Calculated formation energies of crystals of four elements

For 9 crystals of four elements we ran PBE+D3(BJ) calculations in VASP 6.6.1. The table shows the resulting formation energies. The mean atomic mass column is not computed by the method. It is fixed by the formula of each crystal.

```
crystal	formation energy (eV/atom)	mean atomic mass (u)
Sb8Te10SeS (P-1)	-0.15	118.06
VPd2Te4Se2 (P3m1)	-0.28	103.57
GaIn3TeSe3 (Pm)	-0.42	97.34
Hf3WSe3S5 (Pm)	-1.15	93.04
Ta2PBrN2 (Pc)	-0.65	83.47
NbSnSe3S (Pm)	-0.59	80.10
ReMo2SeS5 (Cm)	-0.74	68.60
Y2C2IBr (Cm)	-1.17	68.11
Na2PH2Cl (Amm2)	-0.63	19.07
```

Crystals with a higher formation energy tend to have a higher mean atomic mass as well, though not in every case. An example that breaks the pattern: Na2PH2Cl (formation energy −0.63 eV/atom, mean atomic mass 19.07 u) and Hf3WSe3S5 (formation energy −1.15 eV/atom, mean atomic mass 93.04 u). Although the formation energy of Na2PH2Cl is higher, its mean atomic mass is lower. The mean formation energy is −0.28 eV/atom for the 3 crystals that contain tellurium and −0.82 eV/atom for all others. The formation energy ranges from −1.17 eV/atom for Y2C2IBr up to −0.15 eV/atom for Sb8Te10SeS.